Crystals of space group Pmm2 that contain selenium and their calculated bulk modulus and lattice parameter a

The table lists the bulk modulus and lattice parameter a of 16 crystals of space group Pmm2 that contain selenium. All values were calculated with PET-OMat-S in UPET 0.3.1.

```
crystal       bulk modulus (GPa)  a (Å)
Rb2Li2SeS                  21.91   4.54
MgHgTeSe                   37.94   4.52
MgZnCd2Te3Se               38.23   4.51
Zn2Cd2Te3Se                40.40   4.45
Mg2Cd2Te2SeS               40.11   4.43
Cd4TeSe2S                  43.11   4.41
ZnHgTeSe                   42.26   4.36
CdHgSeS                    46.54   4.32
Cd2Hg2SeS3                 48.86   4.27
MgPbSeS                    33.83   4.23
Mg3HgSe2S2                 48.32   4.19
MgBeCd2Se4                 49.27   4.13
ZnBeCd2Se4                 52.33   4.08
Zn3HgSe2S2                 56.70   4.02
Cu3TeSe                    68.54   3.96
BaTiH2Se2                  64.71   3.70
```

Rb2Li2SeS shows the largest lattice parameter a in the table, with 4.54 Å. BaTiH2Se2 lies at the other end, with 3.70 Å. Where the bulk modulus is higher, the lattice parameter a is usually smaller. One exception concerns Zn2Cd2Te3Se and MgPbSeS. Of the two, Zn2Cd2Te3Se has the higher bulk modulus, at 40.40 GPa compared with 33.83 GPa. Its lattice parameter a of 4.45 Å is nevertheless larger than the 4.23 Å found for MgPbSeS. The 7 crystals that contain tellurium have a mean lattice parameter a of 4.38 Å. The remaining crystals average 4.16 Å.